# Crystals of space group Amm2: bulk modulus and Debye temperature

This table covers 10 crystals of space group Amm2. For each of them it gives the bulk modulus and Debye temperature. The values come from PET-MAD-S 1.6 calculations run in UPET 0.3.1.

| crystal | bulk modulus (GPa) | elastic Debye temperature (K) |
|---|---|---|
| InAg7Au2Sn2 | 76.7 | 149.31 |
| K5PS4Cl2 | 15.8 | 194.90 |
| GaIn3Sb3N | 54.1 | 213.78 |
| Th3Al2GaRh3 | 110.4 | 240.21 |
| Hf3Ti3Si4 | 125.5 | 433.95 |
| IrMoO5 | 205.4 | 498.36 |
| ZrTi2NbSi8 | 131.9 | 592.49 |
| Ti3VSi8 | 134.8 | 676.17 |
| V2Si3Ge | 167.2 | 689.60 |
| LiBC5 | 135.3 | 1070.26 |

The bulk modulus and the Debye temperature tend to rise together. This holds for most, though not necessarily all, entries. IrMoO5 does not fit this pattern when set beside Ti3VSi8. Its bulk modulus is higher, 205.4 GPa against 134.8 GPa. Its Debye temperature is lower, 498.36 K against 676.17 K. Ti3VSi8 and LiBC5 are close in bulk modulus, with 134.8 GPa and 135.3 GPa. They are far apart in Debye temperature, with 676.17 K and 1070.26 K. The highest bulk modulus in the table belongs to IrMoO5, with 205.4 GPa. The lowest belongs to K5PS4Cl2, with 15.8 GPa. Limitation: the calculations say nothing about whether the crystals can be made. Some exist only on paper.